Calculated values of density of states near the Fermi level, outward shift of the neighbours and maximum shift of a host atom for point defects in crystals that contain sulfur

The following table collects the calculated density of states near the Fermi level, outward shift of the neighbours and maximum shift of a host atom of 6 point defects in crystals that contain sulfur. The calculations were carried out in SIESTA at the LDA level.

| crystal | crystal structure | defect | DOS within 0.4 eV of the Fermi level (states/eV per atom) | mean outward shift of neighbours (Å) | max. shift of a host atom (Å) |
|---|---|---|---|---|---|
| TiMoS4 | P-6m2 | S vacancy (next to 3 Ti), cell of 23 atoms | 0.28 | 0.206 | 0.533 |
| Sn2TeSeS2 | P3m1 | Se vacancy, cell of 23 atoms | 0.34 | −0.003 | 0.477 |
| VCrS4 | P-6m2 | S vacancy (next to 3 V), cell of 23 atoms | 0.28 | 0.157 | 0.394 |
| TaSnS4 | P2/m | Sn-on-Ta antisite, cell of 24 atoms | 0.27 | 0.132 | 0.191 |
| TaWS4 | – | W vacancy, sheet, cell of 35 atoms | 0.48 | 0.012 | 0.188 |
| VMoS4 | P-6m2 | V vacancy, cell of 23 atoms | 0.29 | 0.066 | 0.078 |

With respect to the density of states near the Fermi level, the extremes are the W vacancy in TaWS4 at 0.48 states/eV per atom and the Sn-on-Ta antisite in TaSnS4 at 0.27 states/eV per atom. The density of states near the Fermi level and the outward shift of the neighbours tend to move in opposite directions across the table. An exception is the S vacancy in TiMoS4 compared with the Sn-on-Ta antisite in TaSnS4. Although the S vacancy in TiMoS4 has the higher density of states near the Fermi level, 0.28 states/eV per atom against 0.27 states/eV per atom, its outward shift of the neighbours of 0.206 Å is larger than the 0.132 Å of the Sn-on-Ta antisite in TaSnS4.